Here we have calculated the mean nearest-neighbour distance and Fermi velocity for 6 crystals that contain boron, using r2SCAN as the method and the unnamed code as the program, and collected the results in a table. The values of mean atomic mass are not outcomes of the calculations but follow from the formula of each crystal.

\begin{tabular}{lrrr}
\hline
crystal & mean nearest-neighbour distance (Å) & mean Fermi velocity (×10⁵ m/s) & mean atomic mass (u) \\
\hline
CoB (Cmcm) & 1.943 & 3.36 & 34.87 \\
VB (rock salt) & 2.134 & 4.27 & 30.88 \\
HoB2 (P6/mmm) & 2.157 & 5.83 & 62.18 \\
ZrB (rock salt) & 2.456 & 6.84 & 51.02 \\
B2SbN (P3m1) & 1.791 & 3.70 & 39.35 \\
CrB (Cmcm) & 1.958 & 3.61 & 31.40 \\
\hline
\end{tabular}

Of all the crystals listed, ZrB has the highest Fermi velocity (6.84 ×10⁵ m/s) and CoB the lowest (3.36 ×10⁵ m/s). The Fermi velocity and the mean nearest-neighbour distance generally go up together here: where the Fermi velocity is higher, the mean nearest-neighbour distance is usually larger too. The comparison of B2SbN with CoB goes against the trend. Although B2SbN has the higher Fermi velocity of the two, 3.70 ×10⁵ m/s rather than 3.36 ×10⁵ m/s, its mean nearest-neighbour distance is smaller: 1.791 Å against 1.943 Å.